### Band gap and bulk modulus of crystals of two elements

The table lists band gap and bulk modulus for 7 crystals of two elements, calculated with HSE06+D3(BJ) in the unnamed plane-wave code.

| crystal | structure | band gap (eV) | bulk modulus (GPa) |
|---|---|---|---|
| Ga2S5 | C2/m | 2.1 | 27.29 |
| GaSe | R3m | 1.7 | 37.44 |
| GaS | R3m | 2.2 | 41.33 |
| NiS2 | P6_3mc | 0.0 | 65.71 |
| V2O5 | P-1 | 3.6 | 67.80 |
| NiO2 | P6_3mc | 2.7 | 84.34 |
| Nb2O5 | C2/m | 3.8 | 170.95 |

Among these crystals, Nb2O5 has the largest band gap, 3.8 eV, and NiS2 has the smallest, 0.0 eV. On the whole, bulk modulus and band gap rise together in this table: where the bulk modulus is higher, the band gap is mostly larger too. The tendency does not hold for NiS2 and Ga2S5. Although the bulk modulus of NiS2 is higher (65.71 GPa compared with 27.29 GPa), its band gap of 0.0 eV is smaller than the 2.1 eV of Ga2S5. Separating the table into crystals that contain oxygen and those that do not gives mean band gaps of 3.4 eV for the 3 in the first group and 1.5 eV for the rest.